Ionisation energy, electron affinity and minimum direct gap of films with (110) faces that contain arsenic

Below you find the ionisation energy, electron affinity and minimum direct gap of 6 films with (110) faces that contain arsenic. None of these values were measured. They were calculated with r2SCAN in GPAW. Keep in mind how the structures were prepared. They were relaxed earlier with PBEsol.

```
crystal,crystal structure,film,ionisation energy (eV),electron affinity (eV),minimum direct gap (eV)
In2SbAs(110),–,"9 Å, Sb at the surface",4.64,3.7,0.95
Al7Sb2As5(110),–,"14 Å, Sb at the surface",4.94,4.4,1.23
AlAs(110),zinc blende,16.1 Å,5.64,4.3,1.92
GaAs(110),zinc blende,10.0 Å,5.20,4.2,1.47
InAs(110),zinc blende,10.7 Å,5.10,4.1,0.99
CdGeAs2(110),I-42d,12.6 Å,5.21,4.4,1.02
```

Which crystal has the largest minimum direct gap? The answer is AlAs(110), with 1.92 eV. The smallest minimum direct gap is found for In2SbAs(110), with 0.95 eV. Now compare the ionisation energy with the minimum direct gap. Crystals with a higher ionisation energy mostly have a larger minimum direct gap as well. This is a tendency, not a strict rule.

Be careful with this trend. For InAs(110), the ionisation energy is 5.10 eV and the minimum direct gap is 0.99 eV. For Al7Sb2As5(110), the ionisation energy is 4.94 eV and the minimum direct gap is 1.23 eV. Here the higher ionisation energy comes with a minimum direct gap that is smaller. GaAs(110) and CdGeAs2(110) make an instructive pair. The ionisation energy is 5.20 eV for GaAs(110) and 5.21 eV for CdGeAs2(110). The minimum direct gap, however, is 1.47 eV for GaAs(110) and 1.02 eV for CdGeAs2(110).